### Minimum direct gap and minimum optical phonon frequency for a set of crystals that contain iodine

All the values in the table below come from calculations, not measurements: PBEsol in VASP was used to work out the minimum direct gap and minimum optical phonon frequency of 18 crystals that contain iodine.

| crystal | structure | minimum direct gap (eV) | min. optical phonon at Γ (cm⁻¹) |
|---|---|---|---|
| SrCdAsI | Pmm2 | 1.3 | 19.1 |
| K3IO | Pm-3m | 1.1 | 67.5 |
| BaBiIO2 | Cmcm | 3.1 | 55.3 |
| CuAgI2 | P-4m2 | 1.0 | 38.3 |
| TlAgI2 | I4/mcm | 1.2 | 20.5 |
| NaTlI2 | P4/mmm | 2.3 | 23.5 |
| BaSrI2F2 | P2_1/m | 4.0 | 14.4 |
| Ag3IBr2 | P-6m2 | 0.2 | -26.4 |
| Ag2IBr | R3m | 0.9 | 17.6 |
| Cs3RbI4 | Im-3m | 3.5 | 25.0 |
| RbLuAsI | R3m | 2.0 | 57.8 |
| NaIO4 | I4_1/a | 1.8 | 86.4 |
| Ba2IN | R-3m | 1.0 | 51.1 |
| Mg3CdI2N2 | Cmm2 | 1.1 | 62.9 |
| Sr2AsI | R-3m | 1.5 | 58.9 |
| BaCaAsI | Pmm2 | 0.9 | 17.4 |
| Cs2IBr | P4/mmm | 4.0 | 21.6 |
| TlAgI2 | P4/mmm | 1.2 | -41.0 |

Sorting the table by minimum direct gap does not put the minimum optical phonon frequency into any recognisable order. The 3 crystals that contain oxygen have a mean minimum optical phonon frequency of 69.7 cm⁻¹, while the rest have a mean of 24.0 cm⁻¹.

If you spot a negative frequency among the phonons below, do not treat it as an ordinary number. It marks an imaginary frequency, which shows that this arrangement of atoms is not stable.